Degree of spin polarisation near the Fermi level and maximum atomic spin moment across crystals that contain iron

This brief covers 16 crystals that contain iron. The degree of spin polarisation near the Fermi level and maximum atomic spin moment in the table come from my PBE calculations in FLEUR. All calculations start from structures relaxed with LDA.

```
crystal     structure  degree of spin polarisation (%)  max. spin moment of an atom (μB)
FePd        CsCl type                            83.85                             2.982
FePt        CsCl type                            80.09                             2.901
FeO         rock salt                            78.35                             3.550
Fe2CoNi        P4/mmm                            74.99                             2.656
Fe4Co3Pd        Im-3m                            70.70                             2.757
FeCoNi4Pt2       Pmmm                            65.52                             2.909
Fe2CoNiB4          Pm                            61.79                             0.621
FePd           P4/mmm                            55.31                             2.884
Mn2FeCo          Pmmm                            42.25                             2.289
Fe5Ni2Pt3        P2/m                            29.78                             2.732
MnFeNi6        P4/mmm                            28.47                             3.093
MnFeCo3Pd3       Pmmm                            18.32                             2.997
FePd3Pt4        P-4m2                             4.36                             3.199
MnFeCo3Pt3       Pmmm                             4.05                             2.892
FeRu             Cmmm                             2.70                             2.472
Fe3Co            Cmmm                             1.16                             2.343
```

The highest degree of spin polarisation near the Fermi level in the table belongs to FePd (CsCl type), at 83.85 %, and the lowest to Fe3Co, at 1.16 %. There is no evident trend connecting the degree of spin polarisation near the Fermi level with the maximum atomic spin moment in these data. Averaged over the 4 crystals that contain manganese, the degree of spin polarisation near the Fermi level is 23.27 %, against 50.72 % for the rest.